## Table of substitution energy and maximum gap near the Fermi level for point defects in crystals that contain tin

The table lists the substitution energy and maximum gap near the Fermi level of 12 point defects in crystals that contain tin, calculated with PBEsol in Quantum ESPRESSO.

| crystal | crystal structure | defect | substitution energy (eV) | max. gap near the Fermi level (eV) |
|---|---|---|---|---|
| SnS2 | I4_1/amd | Pb-doped, cell of 24 atoms | 1.331 | 0.418 |
| Ge3Sn3N8 | P-6 | Sb-doped, cell of 28 atoms | 1.644 | 0.626 |
| Ca2SnO4 | Pbam | Pb-doped, cell of 28 atoms | 2.462 | 2.340 |
| GeSn3O8 | Cmmm | Ga-doped, cell of 24 atoms | 1.489 | 1.180 |
| Si2GeSnO8 | Cmmm | In-doped, cell of 48 atoms | 2.739 | 2.374 |
| GeSnO4 | Cmmm | In-doped, cell of 24 atoms | 2.187 | 1.015 |
| Ti2CdSnO6 | R3 | V-doped, cell of 40 atoms | -0.999 | 0.802 |
| Si2SnO6 | C2 | Cl-doped, cell of 36 atoms | 4.439 | 2.549 |
| SnSiO4 | Cmmm | Sb-doped, cell of 24 atoms | 2.175 | 1.177 |
| PtSnS | P2_13 | As-doped, cell of 24 atoms | 0.938 | 0.374 |
| MgCdSn2O6 | R3 | Ga-doped, cell of 40 atoms | 1.643 | 1.735 |
| WSnO5 | Pm | V-doped, cell of 28 atoms | 1.354 | 1.404 |

On the whole, the maximum gap near the Fermi level is larger where the substitution energy is higher. The tendency does not hold for Sb-doped Ge3Sn3N8 and V-doped WSnO5: Sb-doped Ge3Sn3N8 has the higher substitution energy, 1.644 eV against 1.354 eV, but a smaller maximum gap near the Fermi level, 0.626 eV against 1.404 eV.

Compare In-doped GeSnO4 and Ga-doped MgCdSn2O6 as well. The substitution energy of In-doped GeSnO4 (2.187 eV) is higher than that of Ga-doped MgCdSn2O6 (1.643 eV), while the maximum gap near the Fermi level of In-doped GeSnO4 is smaller, with 1.015 eV against 1.735 eV. Pb-doped SnS2 and V-doped WSnO5 have nearly the same substitution energy (1.331 eV and 1.354 eV), but clearly different values of maximum gap near the Fermi level: 0.418 eV and 1.404 eV. A mean maximum gap near the Fermi level of 1.620 eV is found for the 9 crystals that contain oxygen, and one of 0.473 eV for the others. Each defect is neutral, and its energy is counted for atoms exchanged with the pure elements.